Ionisation energy, electron affinity and minimum direct gap of films with (11-20) faces

Below are 9 films with (11-20) faces. For each one the ionisation energy, electron affinity and minimum direct gap were calculated with HSE06@PBE, using GPAW 26.7.0. The crystal structures were relaxed beforehand with r2SCAN.

```
crystal,crystal structure,film,ionisation energy (eV),electron affinity (eV),minimum direct gap (eV)
GaAgO2(11-20),R-3m,6.0 Å,6.38,4.3,2.084
SiSn(11-20),wurtzite,"8.5 Å, H-capped",5.07,3.0,2.345
MgCd2Te2Se(11-20),P3m1,6.7 Å,5.94,3.4,2.509
CdSe(11-20),wurtzite,6.4 Å,6.41,3.9,2.522
AlP(11-20),wurtzite,15.4 Å,6.13,3.5,2.666
AlInO3(11-20),R3m,8.1 Å,7.70,4.6,3.150
BaNa2S2(11-20),P-3m1,9.1 Å,5.07,1.7,3.388
BaS(11-20),NiAs type,4.4 Å,5.32,1.9,3.470
SiC(11-20),wurtzite,"6.2 Å, H-capped",5.90,1.5,4.435
```

Sort the crystals by electron affinity. The ionisation energy then mostly grows as well. So a larger electron affinity tends to mean a higher ionisation energy. The trend has exceptions. One is SiSn(11-20). Its electron affinity is 3.0 eV, above the 1.5 eV of SiC(11-20). But its ionisation energy, 5.07 eV, is lower than the 5.90 eV of SiC(11-20).